**Density and mean nearest-neighbour distance for crystals of space group P4/mmm**

The table lists the density and mean nearest-neighbour distance of 12 crystals of space group P4/mmm, calculated with PBEsol in VASP 6.6.1.

```
crystal,density (g/cm³),mean nearest-neighbour distance (Å)
Ba2LiGaO4,5.54,2.080
Ta2CoRu,14.74,2.653
BaSr2Nb3O9,6.17,2.178
TiNbC2,6.52,2.187
La2ScInO6,6.54,2.191
CsNaCl2,2.75,3.244
Fe2Ni3Ru,9.58,2.491
K2HfMoO6,5.76,2.124
Lu2ScAlO6,7.81,2.011
Co2Ni9Pt,10.76,2.441
Zn2CrFe,7.76,2.540
LiLa,4.36,3.328
```

The density and the mean nearest-neighbour distance show no clear relation in this table. Close in density (7.81 g/cm³ against 7.76 g/cm³), Lu2ScAlO6 and Zn2CrFe still differ clearly in mean nearest-neighbour distance (2.011 Å against 2.540 Å). At the two ends of the density range are Ta2CoRu, with 14.74 g/cm³, and CsNaCl2, with 2.75 g/cm³.